### Minimum direct gap, ionisation energy and electron affinity of films with (110) faces that contain sulfur

Below are minimum direct gap, ionisation energy and electron affinity of 9 films with (110) faces that contain sulfur. All values were calculated with PBE0@PBE using GPAW. The crystal structures had been relaxed with PBE before these calculations.

| crystal | crystal structure | film | minimum direct gap (eV) | ionisation energy (eV) | electron affinity (eV) |
|---|---|---|---|---|---|
| CdS(110) | zinc blende | 10.5 Å | 3.1 | 7.002 | 3.902 |
| Pb6Te2SeS3(110) | P2/m | 7.6 Å | 2.0 | 5.653 | 3.752 |
| SnS(110) | Pnma | 3.8 Å | 2.3 | 6.010 | 3.748 |
| HfSnS4(110) | I4_1/a | 4.4 Å | 3.0 | 6.966 | 4.047 |
| Pb5TeS4(110) | C2/m | 8.2 Å | 2.4 | 5.425 | 3.012 |
| Zn3SO2(110) | Cmc2_1 | 10.4 Å | 3.8 | 7.943 | 4.148 |
| SrS(110) | rock salt | 12.9 Å | 3.9 | 5.240 | 1.387 |
| Pb2SeS(110) | P4/mmm | 12.2 Å | 2.3 | 5.161 | 2.853 |
| LiPS3(110) | C2/m | 16.9 Å | 3.9 | 7.516 | 3.675 |

As a rule, the entries with larger electron affinities also show higher ionisation energies. Compare Pb6Te2SeS3(110) with LiPS3(110): electron affinity 3.752 eV and 3.675 eV, ionisation energy 5.653 eV and 7.516 eV. Here the larger electron affinity comes with the lower ionisation energy. 3 entries contain lead. Their ionisation energy averages 5.413 eV, compared with 6.779 eV for the others.